# Calculated mean nearest-neighbour distance, effective hole mass and effective electron mass of crystals that contain selenium

Below are 8 crystals that contain selenium with their mean nearest-neighbour distance, effective hole mass and effective electron mass. All values are calculated, with PBE+D3(BJ) in VASP 6.6.1.

| crystal | mean nearest-neighbour distance (Å) | hole mass (mₑ) | electron mass (mₑ) |
|---|---|---|---|
| In6Te4SeS (Cm) | 2.767 | 0.3 | 0.1 |
| BiSbTeSeS (P2/m) | 2.811 | 0.3 | 0.1 |
| MoTeSe (Pmma) | 2.589 | 1.5 | 0.7 |
| ZrSnSe2S2 (P-3m1) | 2.636 | 0.5 | 0.5 |
| MoTeSe (C2/m) | 2.589 | 1.5 | 0.5 |
| InBiSe3 (P2_1/m) | 2.775 | 0.3 | 0.2 |
| Ga3Se3N (P-62m) | 2.058 | 1.8 | 0.3 |
| In4SeS3 (P1) | 2.579 | 0.3 | 0.3 |

I find that a larger effective electron mass usually goes with a larger effective hole mass here. The tendency does not hold for ZrSnSe2S2 and Ga3Se3N. The effective electron mass of ZrSnSe2S2 is larger (0.5 mₑ against 0.3 mₑ), but its effective hole mass (0.5 mₑ) is smaller than that of Ga3Se3N (1.8 mₑ). Not all of the crystals here are known to be makeable, and calculations of this kind do not decide it. Some exist only on paper.